# Density and volume per atom of crystals of space group P3m1

This table lists the density and volume per atom of 11 crystals of space group P3m1. The values were calculated with rVV10 in the unnamed code. Unlike the other values, the mean atomic mass is not a result of the calculations. It is taken from the formula.

```
crystal         density (g/cm³)  volume per atom (Å³)  mean atomic mass (u)
HfWTe2Se2                   8.2                 26.11                 129.2
HfWSe4                      7.9                 23.73                 113.0
WMoSe4                      7.8                 21.06                  99.3
ZrWSe3S                     6.6                 22.85                  90.7
GaGeSnSbTe5                 6.1                 31.12                 113.4
Sc2GaInGe4Te10              5.7                 29.85                 102.3
Pd4SeS7                     5.4                 18.62                  60.8
ZnPbS2                      5.2                 26.76                  84.2
Al2InAs3                    4.7                 23.17                  65.6
NbSi4Ge2C3                  4.4                 14.68                  38.7
Si6GeC5                     3.2                 12.85                  25.1
```

The table spans values of the volume per atom from 12.85 Å³ to 31.12 Å³. The top value is found for GaGeSnSbTe5. The bottom value is found for Si6GeC5. Most crystals with a larger volume per atom also show a higher mean atomic mass. This does not have to hold for every pair. The trend does not hold for Sc2GaInGe4Te10 and HfWTe2Se2. Sc2GaInGe4Te10 has a volume per atom of 29.85 Å³, while HfWTe2Se2 has 26.11 Å³. However, Sc2GaInGe4Te10 has a mean atomic mass of 102.3 u, which is lower than the 129.2 u of HfWTe2Se2. I split the table into two groups. The 3 crystals that contain tellurium have a mean volume per atom of 29.03 Å³. For the rest, the mean is 20.46 Å³.